**Point defects in crystals that contain germanium, with calculated change in volume per atom, substitution energy, density of states near the Fermi level and distance to the site's neighbours**

Calculations with PBEsol in the unnamed code gave the change in volume per atom, substitution energy, density of states near the Fermi level and distance to the site's neighbours of the 9 point defects in crystals that contain germanium listed here.

| crystal | crystal structure | defect | change in volume (%) | substitution energy (eV) | DOS within 0.4 eV of the Fermi level (states/eV per atom) | mean distance to neighbours (Å) |
|---|---|---|---|---|---|---|
| Zr5Ge3 | P6_3/mcm | Sb-doped, cell of 32 atoms | 1.134 | 0.40 | 0.57 | 2.9915 |
| NiPt3Si3Ge | Pm | In-doped, cell of 32 atoms | 1.761 | 0.59 | 0.27 | 2.7160 |
| Si5Ge5SnC | Pm | Al-doped, cell of 24 atoms | 0.411 | −0.97 | 0.12 | 2.3897 |
| Ge | diamond | Ru-doped, cell of 54 atoms | −0.512 | 1.43 | 0.11 | 2.3668 |
| Ni2SiGe | P2_1/m | Zn-doped, cell of 32 atoms | 0.385 | 0.85 | 0.28 | 2.4370 |
| Ge3Sn2 | Cm | As-doped, cell of 30 atoms | 0.890 | 0.31 | 0.13 | 2.6050 |
| Mn2CoIrGe2 | P-6m2 | Cu-doped, cell of 36 atoms | −0.837 | 0.33 | 0.72 | 2.5872 |
| PdPtSiGe | P2_1/m | Bi-doped, cell of 32 atoms | 2.789 | 1.46 | 0.29 | 2.8347 |
| TaGe2 | P6_222 | Bi-doped, cell of 27 atoms | 2.714 | 2.13 | 0.33 | 2.8865 |

The highest density of states near the Fermi level was calculated for Cu-doped Mn2CoIrGe2, at 0.72 states/eV per atom, and the lowest density of states near the Fermi level for Ru-doped Ge, at 0.11 states/eV per atom. The crystals with the higher density of states near the Fermi level generally also had the larger distance to the site's neighbours. An exception was Cu-doped Mn2CoIrGe2: its density of states near the Fermi level of 0.72 states/eV per atom was higher than the 0.29 states/eV per atom of Bi-doped PdPtSiGe, yet its distance to the site's neighbours, 2.5872 Å, was smaller than that of Bi-doped PdPtSiGe, 2.8347 Å. The defects were taken as neutral, and their energies were given for atoms exchanged with the pure elements.